## Density and volume per atom for a set of crystals of space group P4/mmm

The following table covers 10 crystals of space group P4/mmm. The density and volume per atom given there were calculated in SIESTA with LDA.

| crystal | density (g/cm³) | volume per atom (Å³) |
|---|---|---|
| ZnGa | 7.181 | 15.6 |
| CaMgSe2 | 4.121 | 22.4 |
| CaHfAl2O6 | 6.535 | 9.4 |
| Al2TeSe | 5.219 | 20.7 |
| Sn4Te2SeS | 6.193 | 28.2 |
| Al4Ni2AgRu | 7.081 | 12.7 |
| Al4Ni2AgRh | 7.092 | 12.8 |
| Sc3GaN4 | 5.107 | 10.6 |
| ScTaPb2O6 | 9.426 | 13.0 |
| Zr2SnPbO6 | 7.229 | 13.9 |

The density is highest for ScTaPb2O6 and lowest for CaMgSe2, at 9.426 g/cm³ and 4.121 g/cm³. Across these crystals, the volume per atom and the density vary without any clear relation to each other.

For reference, the density follows from the mean atomic mass and the volume per atom: divide the former, in u, by the latter, in Å³, and multiply by 1.6605 to obtain g/cm³. The 3 crystals that contain selenium have a mean density of 5.178 g/cm³, the others one of 7.093 g/cm³. Although the volume per atom of Al4Ni2AgRh and that of ScTaPb2O6 are almost equal, at 12.8 Å³ and 13.0 Å³, their density differs clearly: 7.092 g/cm³ against 9.426 g/cm³.